Point defects in crystals that contain aluminium and their maximum atomic spin moment, defect formation energy and maximum gap near the Fermi level

The table below lists the maximum atomic spin moment, defect formation energy and maximum gap near the Fermi level of 6 point defects in crystals that contain aluminium, as calculated with PBE+D3(BJ) in Quantum ESPRESSO.

```
crystal,crystal structure,defect,max. spin moment of an atom (μB),defect formation energy (eV),max. gap near the Fermi level (eV)
AlB3P2N2,Cm,"B vacancy (site 1 of 3), cell of 31 atoms",0.1,2.671,0.84
AlHO2,Cmc2_1,"H vacancy, +0.8% biaxial strain in the (010) plane, cell of 31 atoms",0.5,3.098,5.06
AlCl3,C2/m,"Cl vacancy (site 2 of 2), +2.4% biaxial strain in the (001) plane, cell of 31 atoms",0.1,4.211,2.98
AlPS4,P222,"P vacancy (site 2 of 2), cell of 23 atoms",0.1,4.231,1.62
Al2SeS,R3m,"Al-on-S antisite, cell of 28 atoms",0.1,4.574,0.57
AlBPN,P-6m2,"P vacancy, +1.5% biaxial strain in the (0001) plane, cell of 47 atoms",0.3,6.191,0.39
```

A tendency can be seen in the table: a larger maximum gap near the Fermi level mostly comes with a lower defect formation energy. Compare the Cl vacancy in AlCl3 with the B vacancy in AlB3P2N2. The maximum gap near the Fermi level is larger for the Cl vacancy in AlCl3 (2.98 eV, against 0.84 eV), while the defect formation energy of the Cl vacancy in AlCl3 is higher (4.211 eV, against 2.671 eV).